# Computed maximum atomic spin moment and maximum gap near the Fermi level of point defects in crystals that contain silicon

The table below lists maximum atomic spin moment and maximum gap near the Fermi level for 10 point defects in crystals that contain silicon, all calculated with r2SCAN+D3(BJ) in the unnamed plane-wave code. For the structures, we relied on a prior relaxation with r2SCAN.

| crystal | crystal structure | defect | max. spin moment of an atom (μB) | max. gap near the Fermi level (eV) |
|---|---|---|---|---|
| Ge2SiN4 | Cc | N vacancy (site 2 of 4), cell of 27 atoms | 0.096 | 0.8 |
| TiSiC2 | Cm | 10% Sb | 0.126 | 0.9 |
| ZnSiO3 | Imm2 | N-doped, cell of 50 atoms | 0.554 | 1.6 |
| Hf3SiO8 | Immm | Nb-doped, cell of 48 atoms | 0.459 | 2.6 |
| YScSi2O7 | C2 | Si vacancy, cell of 32 atoms | 1.016 | 3.4 |
| SiGeO4 | C2 | F interstitial, cell of 37 atoms | 0.476 | 3.9 |
| YScSiO5 | C2 | Cl-doped, cell of 32 atoms | 0.275 | 4.5 |
| La2Si2O7 | P2_1/m | Cl-doped, cell of 44 atoms | 0.116 | 4.6 |
| Y2Si2O7 | P2_1/m | Zr-doped, cell of 44 atoms | 0.430 | 4.7 |
| BeSiN2 | Pna2_1 | In-doped, cell of 32 atoms | 0.232 | 5.3 |

The maximum gap near the Fermi level and the maximum atomic spin moment appear to vary independently across this table. Of all entries, In-doped BeSiN2 has the largest maximum gap near the Fermi level, at 5.3 eV, and the N vacancy in Ge2SiN4 the smallest, at 0.8 eV.